The following table contains calculated density of states near the Fermi level and distance to the site's neighbours for 8 point defects in crystals that contain tungsten. All calculations used LDA and were run in VASP.

<table>
<tr><th>crystal</th><th>crystal structure</th><th>defect</th><th>DOS within 0.4 eV of the Fermi level (states/eV per atom)</th><th>mean distance to neighbours (Å)</th></tr>
<tr><td>ReWMo2S8</td><td>Pmm2</td><td>12.5% P</td><td>0.3</td><td>2.41</td></tr>
<tr><td>WMoC2</td><td>P-3m1</td><td>11.1% In</td><td>0.3</td><td>2.31</td></tr>
<tr><td>WB2</td><td>P6_3/mmc</td><td>12.5% Ga</td><td>0.4</td><td>2.10</td></tr>
<tr><td>TiWN</td><td>Cm</td><td>16.7% Zr</td><td>0.4</td><td>2.17</td></tr>
<tr><td>TaWMo3P5</td><td>P3m1</td><td>6.67% Se</td><td>0.4</td><td>2.53</td></tr>
<tr><td>W</td><td>bcc</td><td>12.5% Mo</td><td>0.5</td><td>2.72</td></tr>
<tr><td>Re3W4</td><td>I4mm</td><td>5% Ta</td><td>0.7</td><td>2.72</td></tr>
<tr><td>TiW</td><td>Cmmm</td><td>6.25% Hf</td><td>1.2</td><td>2.76</td></tr>
</table>

TiW with 6.25% Hf shows the largest distance to the site's neighbours of all entries, 2.76 Å. At the other end of the range lies WB2 with 12.5% Ga, with 2.10 Å. On the whole, the density of states near the Fermi level tends to be higher where the distance to the site's neighbours is larger. ReWMo2S8 with 12.5% P and WB2 with 12.5% Ga depart from this trend: ReWMo2S8 with 12.5% P has the larger distance to the site's neighbours (2.41 Å against 2.10 Å), yet its density of states near the Fermi level is lower (0.3 states/eV per atom against 0.4 states/eV per atom).